## Crystals of the NiAs type: lattice parameter a and product of resistivity and mean free path

For 6 crystals of the NiAs type, the table gives the lattice parameter a and product of resistivity and mean free path. These are calculated values, obtained with PBE in Quantum ESPRESSO.

```
crystal  a (Å)  resistivity × mean free path (×10⁻¹⁶ Ω m²)
NiAs      3.66                                       8.203
TaN       2.92                                      28.858
NiBi      4.18                                       9.022
NbC       3.15                                       9.949
NbN       2.93                                      21.885
NbAs      3.44                                      24.877
```

The product of resistivity and mean free path is largest for TaN, at 28.858 ×10⁻¹⁶ Ω m², and smallest for NiAs, at 8.203 ×10⁻¹⁶ Ω m². If we compare two crystals, the one with the larger lattice parameter a will in most cases have the smaller product of resistivity and mean free path. NiBi and NiAs go against this. Although NiBi has the larger lattice parameter a of the two (4.18 Å and 3.66 Å), its product of resistivity and mean free path of 9.022 ×10⁻¹⁶ Ω m² is larger than the 8.203 ×10⁻¹⁶ Ω m² of NiAs.